The work function, density of states near the Fermi level and maximum atomic spin moment of films with (110) faces

The table lists the work function, density of states near the Fermi level and maximum atomic spin moment of 11 films with (110) faces, calculated with rVV10 in VASP. Before these calculations, the structures had been relaxed with PBEsol.

| crystal | crystal structure | film | work function (eV) | DOS within 0.2 eV of the Fermi level (states/eV per atom) | max. spin moment of an atom (μB) |
|---|---|---|---|---|---|
| TiCu2Au(110) | P4/mmm | 8.9 Å | 4.693 | 0.9 | 0.3 |
| AlCo2Cu2(110) | Imm2 | 8.3 Å | 4.930 | 0.7 | 1.6 |
| Co4AgPd(110) | – | 7 Å, Ag at the surface | 4.893 | 0.9 | 1.8 |
| Co4PdIr(110) | – | 7 Å, Ir at the surface | 5.260 | 1.3 | 1.8 |
| Co4CuPd(110) | – | 7 Å, Cu at the surface | 4.909 | 0.9 | 1.8 |
| FeW3(110) | Fm-3m | 6.5 Å | 5.046 | 1.0 | 1.9 |
| Co2Pd(110) | – | 7 Å, Pd at the surface | 5.093 | 1.1 | 1.9 |
| Mn2CdSi(110) | P4/mmm | 7.7 Å | 4.601 | 0.7 | 2.7 |
| FeNi(110) | P4/mmm | 10.5 Å | 4.903 | 0.9 | 2.9 |
| Fe3Pd(110) | Fm-3m | 8.3 Å | 4.975 | 1.0 | 2.9 |
| BaMnAu2(110) | P4/mmm | 9.7 Å | 2.887 | 0.7 | 4.0 |

Comparing the maximum atomic spin moment with the work function, no clear pattern appears in these data.